## Calculated lattice parameter c and formation energy of crystals of space group P6_222 that contain silicon

This table summarizes lattice parameter c and formation energy of 7 crystals of space group P6_222 that contain silicon, as computed at the SevenNet-0 level with SevenNet 0.13.0. The formula alone determines the mean atomic mass listed in the table.

| crystal | mean atomic mass (u) | c (Å) | formation energy (eV/atom) |
|---|---|---|---|
| MoSi2 | 51 | 6.519 | −0.53 |
| TaSi2 | 79 | 6.598 | −0.48 |
| VSi2 | 36 | 6.391 | −0.51 |
| NbSi2 | 50 | 6.616 | −0.56 |
| WSi2 | 80 | 6.635 | −0.38 |
| CrSi2 | 36 | 6.363 | −0.41 |
| SiO2 | 20 | 5.588 | −2.83 |

Where the mean atomic mass is higher, the lattice parameter c is usually larger too. For MoSi2 and NbSi2, the trend is reversed: 51 u against 50 u in mean atomic mass, but 6.519 Å against 6.616 Å in lattice parameter c, so the lattice parameter c of MoSi2 is smaller. Among all entries, WSi2 has the largest lattice parameter c at 6.635 Å, while SiO2 has the smallest at 5.588 Å. No monotonic trend in lattice parameter c appears in VSi2 6.391 Å, NbSi2 6.616 Å, TaSi2 6.598 Å.